Calculations with PBEsol in VASP 6.6.1 supply the minimum direct gap, formation energy and mean nearest-neighbour distance of the 12 crystals of space group I-43m gathered in the following table.

```
crystal   minimum direct gap (eV)  formation energy (eV/atom)  mean nearest-neighbour distance (Å)
Li3SbO3                       3.0                     -1.8291                                1.913
Na3SbO3                       3.1                     -1.5998                                2.151
K3SbO3                        3.1                     -1.5646                                2.267
Na3PS4                        2.1                     -0.9027                                2.349
Na3AsS4                       1.4                     -0.7711                                2.441
Na3PSe4                       1.0                     -0.7403                                2.504
Na3SbS4                       1.8                     -0.7750                                2.566
TaTl3S4                       2.4                     -0.6322                                2.585
Na3AsSe4                      0.4                     -0.6764                                2.588
K3SbS4                        2.2                     -0.8891                                2.654
Na3SbSe4                      0.9                     -0.7043                                2.706
K3SbTe4                       0.2                     -0.6193                                3.013
```

Down the series Na3PSe4 1.0 eV, Na3AsSe4 0.4 eV, Na3SbSe4 0.9 eV, the minimum direct gap neither rises nor falls all the way. A higher formation energy is, for the most part, accompanied by a smaller minimum direct gap. One exception is TaTl3S4: its formation energy is higher than that of Na3AsS4 (-0.6322 eV/atom against -0.7711 eV/atom), yet its minimum direct gap, 2.4 eV, is larger than that of Na3AsS4, 1.4 eV. Splitting the table, the 3 crystals that contain oxygen average 3.1 eV in minimum direct gap, and the rest 1.4 eV.